Minimum direct gap, density, mean nearest-neighbour distance and formation energy of crystals that contain nitrogen

Below are 12 crystals that contain nitrogen. The minimum direct gap, density, mean nearest-neighbour distance and formation energy in the table come from AM05 calculations run in SIESTA 5.4.2.

```
crystal	structure	minimum direct gap (eV)	density (g/cm³)	mean nearest-neighbour distance (Å)	formation energy (eV/atom)
SrZnNF	P4/nmm	1.44	5.5	2.2796	-1.73
LaN	P6_3/mmc	0.28	6.0	2.4788	-1.47
AlN	rock salt	5.70	4.1	2.0270	-1.44
YScInN3	P3m1	2.03	6.3	2.3127	-1.36
Sc2AlInN4	Cm	1.55	5.5	2.1587	-1.33
Si3N4	P6_3/m	4.26	3.1	1.7419	-1.25
AlN	NiAs type	4.97	4.0	2.0438	-1.25
AlBN2	P3m1	5.15	3.3	1.6478	-1.15
YGaN2	P3m1	1.61	5.3	2.0512	-1.02
MgSiN2	R3m	1.45	3.0	1.7927	-0.95
Ga2InN3	R3	0.87	6.4	1.9858	-0.43
AlGa3In4N8	Pm	0.52	6.2	2.0034	-0.41
```

There is a tendency for the mean nearest-neighbour distance to be smaller where the formation energy is higher. An exception to this is AlGa3In4N8 compared with AlBN2. Its formation energy is higher (-0.41 eV/atom against -1.15 eV/atom), and still its mean nearest-neighbour distance (2.0034 Å) is larger than that of AlBN2 (1.6478 Å). The extremes of the mean nearest-neighbour distance are LaN at 2.4788 Å and AlBN2 at 1.6478 Å. The calculations do not settle whether each of these crystals can be made. Some are paper structures only.